## Calculated mean nearest-neighbour distance, density and formation energy of crystals of space group Amm2

Listed below are 8 crystals of space group Amm2 with their mean nearest-neighbour distance, density and formation energy, as computed with r2SCAN in the unnamed plane-wave code. Unlike the other columns, the mean atomic mass is obtained directly from the formula and not from the calculations.

```
crystal      mean nearest-neighbour distance (Å)  mean atomic mass (u)  density (g/cm³)  formation energy (eV/atom)
Fe3OsB8                                    1.875                  37.0              7.7                     -0.1328
Ru3OsB8                                    1.931                  48.3              8.9                     -0.2980
ZnCu5O6                                    1.956                  39.9              6.2                     -0.7329
Zr3TiN4O2                                  1.966                  41.0              4.0                     -2.2890
TaWMo2N4                                   2.174                  76.6             12.4                     -0.5956
Nb6B3C                                     2.197                  60.2              8.0                     -0.6215
TiCo4Mo5Si6                                2.321                  58.2              7.5                     -0.4352
Sr4In2PN                                   2.837                  78.1              4.3                     -0.7015
```

The table shows a tendency for the formation energy to rise with the density. TaWMo2N4 departs from this tendency: its density is higher than that of Fe3OsB8 (12.4 g/cm³ against 7.7 g/cm³), yet its formation energy is lower (-0.5956 eV/atom against -0.1328 eV/atom). The formation energy ranges from -2.2890 eV/atom for Zr3TiN4O2 to -0.1328 eV/atom for Fe3OsB8. Averaged over the 3 crystals that contain nitrogen, the formation energy is -1.1954 eV/atom. Over the other crystals it is -0.4441 eV/atom.